### Density of states near the Fermi level, change in volume per atom and distance to the site's neighbours for a set of hafnium-doped crystals

Below are 11 hafnium-doped crystals with their density of states near the Fermi level, change in volume per atom and distance to the site's neighbours, all calculated with r2SCAN using the unnamed code.

```
crystal   crystal structure                      defect  DOS within 0.4 eV of the Fermi level (states/eV per atom)  change in volume (%)  mean distance to neighbours (Å)
TiTaC2                 Pmmn  Hf-doped, cell of 32 atoms                                                      0.282                   1.3                           2.2425
TiAlCu2             Heusler  Hf-doped, cell of 32 atoms                                                      0.406                   1.2                           2.6605
Zr2Ta5C7               C2/m  Hf-doped, cell of 28 atoms                                                      0.274                   0.8                           2.2975
Ti5Sn3             P6_3/mcm  Hf-doped, cell of 32 atoms                                                      0.820                   0.6                           3.2331
Ta2Ni3               P4/nmm  Hf-doped, cell of 40 atoms                                                      0.454                   0.5                           2.6395
ZrNi2Si2             I4/mmm  Hf-doped, cell of 25 atoms                                                      0.573                  -0.3                           2.9676
Zr5Te4                 I4/m  Hf-doped, cell of 27 atoms                                                      0.626                  -0.3                           2.9933
Sc                      fcc  Hf-doped, cell of 27 atoms                                                      1.722                  -0.6                           3.2217
YSi2               I4_1/amd  Hf-doped, cell of 30 atoms                                                      0.399                  -1.5                           3.0042
Y5Si3              P6_3/mcm  Hf-doped, cell of 32 atoms                                                      0.597                  -1.6                           2.9772
ThTiB4                 Cmmm  Hf-doped, cell of 24 atoms                                                      0.270                  -3.9                           2.8437
```

- As a tendency, the distance to the site's neighbours is larger where the density of states near the Fermi level is higher.
- Hf-doped ZrNi2Si2 breaks this tendency: its density of states near the Fermi level is higher than that of Hf-doped YSi2 (0.573 states/eV per atom against 0.399 states/eV per atom), yet its distance to the site's neighbours is smaller (2.9676 Å against 3.0042 Å).
- Hf-doped Sc has the highest density of states near the Fermi level in the table, 1.722 states/eV per atom. Hf-doped ThTiB4 has the lowest density of states near the Fermi level, 0.270 states/eV per atom.